Crystals that contain hafnium and their calculated densities of states at the Fermi level

Below are the densities of states at the Fermi level of 11 crystals that contain hafnium. They were calculated with PBEsol. The program was GPAW. Mean atomic mass comes directly from the formula. The calculations do not produce it.

| crystal | structure | mean atomic mass (u) | DOS at the Fermi level (states/eV per atom) |
|---|---|---|---|
| YHfC2 | R-3m | 72.85 | 0.48 |
| ZrHfN | Pmn2_1 | 94.57 | 0.47 |
| HfSi | Pnma | 103.29 | 0.20 |
| HfN | NiAs type | 96.25 | 0.27 |
| ScHf4AlN2 | P-6m2 | 101.74 | 0.58 |
| HfCoPdSi2 | I-4m2 | 80.00 | 0.59 |
| HfCo2 | cubic Laves | 98.79 | 1.46 |
| HfTiN | Pmn2_1 | 80.12 | 0.47 |
| HfCoNiSi2 | I-4m2 | 70.46 | 0.69 |
| HfMoN | Pmn2_1 | 96.15 | 0.54 |
| HfCoPtSi2 | I-4m2 | 97.73 | 0.54 |

The highest density of states at the Fermi level belongs to HfCo2. The lowest density of states at the Fermi level belongs to HfSi. No clear link between the mean atomic mass and the density of states at the Fermi level appears in this table. Take HfCoNiSi2 0.69 states/eV per atom, HfCoPdSi2 0.59 states/eV per atom, HfCoPtSi2 0.54 states/eV per atom. These crystals differ in one element only, which moves down its group. The density of states at the Fermi level falls every time. In mean atomic mass, HfCo2 and HfCoPtSi2 hardly differ (98.79 u and 97.73 u). In density of states at the Fermi level they differ clearly (1.46 states/eV per atom and 0.54 states/eV per atom).